We consider here 6 point defects in crystals that contain oxygen, whose change in volume per atom and distance to the site's neighbours were computed with BLYP in SIESTA 5.4.2 and are listed in the table that follows.

\begin{tabular}{lrrrr}
\hline
crystal & crystal structure & defect & change in volume (\%) & mean distance to neighbours (Å) \\
\hline
IrRuO4 & P-42\_1m & Bi-doped, cell of 24 atoms & 6.2 & 2.24 \\
Ir3WO8 & Immm & Bi-doped, cell of 24 atoms & 5.4 & 2.28 \\
BaZr2PbO6 & Pmm2 & 8.33\% F & 1.6 & 2.31 \\
LiTaO3 & R3c & 12.5\% Hf & 1.3 & 2.10 \\
BaSrO2 & C2/m & 25\% La, −3.6\% biaxial strain in the (11-20) plane & -0.7 & 2.53 \\
HfSiO4 & I4\_1/amd & 25\% V & -2.2 & 2.16 \\
\hline
\end{tabular}

Within this table, the distance to the site's neighbours and the change in volume per atom show no clear relation to one another. The change in volume per atom ranges from −2.2 % for HfSiO4 with 25% V to 6.2 % for Bi-doped IrRuO4.